**Calculated ionisation energy, surface energy and minimum direct gap of films with (100) faces**

This table gives the ionisation energy, surface energy and minimum direct gap of 14 films with (100) faces. The values come from PBEsol calculations run in VASP 6.6.1.

| crystal | crystal structure | film | ionisation energy (eV) | surface energy (J/m²) | minimum direct gap (eV) |
|---|---|---|---|---|---|
| Cs2NF(100) | Imm2 | 7.4 Å | 4.0 | -0.1 | 0.7 |
| Cs5Br4Cl(100) | I4/m | 16.9 Å | 5.5 | 0.1 | 4.1 |
| Hg3SeS2(100) | I-4m2 | 8.4 Å | 5.4 | 0.2 | 0.6 |
| KCuS2(100) | Cmcm | 13.5 Å | 4.7 | 0.2 | 0.5 |
| ZnCl2(100) | Pna2_1 | 12.8 Å | 7.1 | 0.3 | 3.2 |
| Mg3Br4F2(100) | I4/mmm | 3.9 Å | 6.8 | 0.3 | 2.6 |
| AlIn2Sb2As(100) | Imm2 | 4.4 Å | 5.0 | 0.4 | 1.3 |
| Zn5Se4S(100) | I-4m2 | 5.9 Å | 5.7 | 0.5 | 2.0 |
| Ga3SbAs2(100) | I-4m2 | 8.2 Å | 4.7 | 0.6 | 0.6 |
| GaIn4As5(100) | I-4 | 19.0 Å | 4.7 | 0.8 | 0.7 |
| Si2GeSnC2(100) | I-4m2 | 3.5 Å | 3.8 | 0.9 | 0.2 |
| ZrO2(100) | P4_2/nmc | 7.2 Å | 5.9 | 1.1 | 3.5 |
| TaPO5(100) | P4/nmm | 12.9 Å | 7.8 | 1.3 | 2.9 |
| InAlN2(100) | Pna2_1 | 14.3 Å | 5.4 | 1.8 | 1.2 |

The largest value of the minimum direct gap is 4.1 eV, for Cs5Br4Cl(100). The smallest is 0.2 eV, for Si2GeSnC2(100). The minimum direct gap mostly rises with the ionisation energy. Crystals with a higher ionisation energy usually show a larger minimum direct gap. Mg3Br4F2(100) and Cs5Br4Cl(100) form an exception. The ionisation energy of Mg3Br4F2(100) is 6.8 eV, against 5.5 eV for Cs5Br4Cl(100). The minimum direct gap of Mg3Br4F2(100) is 2.6 eV, which is smaller than the 4.1 eV of Cs5Br4Cl(100). The ionisation energy is almost equal for Cs5Br4Cl(100) (5.5 eV) and Hg3SeS2(100) (5.4 eV). The minimum direct gap is 4.1 eV for Cs5Br4Cl(100) and 0.6 eV for Hg3SeS2(100).